**Computed change in volume per atom and gap between filled and empty levels for vanadium-doped crystals that contain oxygen**

Let me start with what is in the table: 12 vanadium-doped crystals that contain oxygen and their change in volume per atom and gap between filled and empty levels, each value from an unnamed-code calculation with PBEsol.

```
crystal    crystal structure                     defect  change in volume (%)  gap between filled and empty levels (eV)
Ca2SnO4                 Pbam  V-doped, cell of 28 atoms                 -2.41                                       0.7
ScNbO4                  P2/c  V-doped, cell of 48 atoms                 -1.05                                       2.7
BaZrO3                I4/mcm  V-doped, cell of 40 atoms                 -1.78                                       0.2
CaMo2PbO8                I-4  V-doped, cell of 24 atoms                 -4.63                                       0.0
Y2Si2O7                 C2/m  V-doped, cell of 33 atoms                  1.65                                       0.1
Ba2ZrO4               I4/mmm  V-doped, cell of 35 atoms                 -2.41                                       0.4
PbTiO3                  P4mm  V-doped, cell of 40 atoms                  0.33                                       0.4
ZrTiPb2O6               P4mm  V-doped, cell of 40 atoms                 -0.46                                       0.4
InGaZnO4                 R3m  V-doped, cell of 28 atoms                 -2.08                                       0.0
ZrTiO4                  C2/m  V-doped, cell of 36 atoms                 -0.32                                       0.6
Ge2SnO6                 C2/c  V-doped, cell of 36 atoms                 -1.02                                       0.2
LiNbO3                   R3c  V-doped, cell of 40 atoms                 -1.18                                       2.9
```

Sorting these crystals by gap between filled and empty levels tells us nothing clear about their change in volume per atom.